For 12 crystals of space group R3m, formation energy, volume per atom and c-axis lattice thermal conductivity at 300 K as calculated with PET-MAD-S 1.6+D3(BJ) using UPET.

| crystal | formation energy (eV/atom) | volume per atom (Å³) | c-axis lattice thermal conductivity at 300 K (W/(m K)) |
|---|---|---|---|
| SiC | -0.36 | 10.24 | 330.47 |
| TiSiC2 | -0.22 | 11.54 | 118.38 |
| AlGa4N5 | -0.91 | 11.09 | 90.41 |
| AlGa4P5 | -0.56 | 19.99 | 40.20 |
| AlGa4Sb5 | -0.22 | 28.55 | 31.72 |
| AlGa4As5 | -0.47 | 22.47 | 23.89 |
| Mg2Cd3Te5 | -0.75 | 33.94 | 3.31 |
| ZnCd4Te3Se2 | -0.62 | 30.68 | 2.62 |
| Cd3Hg2Te5 | -0.40 | 34.65 | 1.04 |
| Zn2CdHgTe4 | -0.45 | 31.24 | 1.01 |
| Cd4HgTe3Se2 | -0.53 | 32.14 | 0.85 |
| Zn2CdHgS4 | -0.77 | 22.16 | 0.39 |

C-axis lattice thermal conductivity at 300 K ranges from 0.39 W/(m K) for Zn2CdHgS4 to 330.47 W/(m K) for SiC. Where volume per atom is larger, c-axis lattice thermal conductivity at 300 K is mostly lower. For Mg2Cd3Te5 the volume per atom is larger than for Zn2CdHgS4 (33.94 Å³, 22.16 Å³), but the c-axis lattice thermal conductivity at 300 K is higher (3.31 W/(m K), 0.39 W/(m K)). For the 6 crystals that contain cadmium, the mean c-axis lattice thermal conductivity at 300 K is 1.54 W/(m K), compared with 105.84 W/(m K) for the rest.